### Density of states near the Fermi level, density and volume per atom of crystals of three elements

The table below lists the density of states near the Fermi level, density and volume per atom of 14 crystals of three elements, all calculated with PBEsol in GPAW 26.7.0.

| crystal | DOS within 0.2 eV of the Fermi level (states/eV per atom) | density (g/cm³) | volume per atom (Å³) |
|---|---|---|---|
| BaCa3O (Pm-3m) | 0.670 | 3.103 | 29.28 |
| Ca2MgPd2 (Immm) | 0.418 | 4.762 | 22.13 |
| CaAl2Si2 (P-3m1) | 0.146 | 2.410 | 20.70 |
| InCoAu2 (P3m1) | 0.871 | 14.173 | 16.63 |
| Zn2CrGe2 (Imm2) | 0.346 | 6.762 | 16.11 |
| NbVGa6 (C2/m) | 0.226 | 7.782 | 14.99 |
| TiSiGe (C2/c) | 0.366 | 5.604 | 14.68 |
| RuMoGe2 (P2_1) | 0.653 | 9.760 | 14.56 |
| TiTa2Si6 (C222) | 0.236 | 7.516 | 14.20 |
| Ni2AgSn (Heusler) | 0.544 | 10.138 | 14.09 |
| TaNbC (P3m1) | 0.308 | 11.549 | 13.70 |
| BaNbO3 (cubic perovskite) | 0.241 | 6.834 | 13.52 |
| Ta4WC5 (C2/m) | 0.324 | 14.859 | 10.81 |
| CoAuB2 (Amm2) | 0.449 | 11.525 | 10.00 |

Across the table, the density was generally lower for crystals whose volume per atom was larger. The tendency did not hold for InCoAu2 and BaNbO3. Although the volume per atom of InCoAu2 was larger (16.63 Å³, compared with 13.52 Å³), its density came out higher (14.173 g/cm³, compared with 6.834 g/cm³). Since density is mean atomic mass over volume per atom, the heavier atoms of InCoAu2 (142 u, compared with 56 u for BaNbO3) made it the denser of the two despite its larger volume per atom. Averaged over the 3 crystals that contain calcium, the density was 3.425 g/cm³. For the other crystals, the mean was 9.682 g/cm³.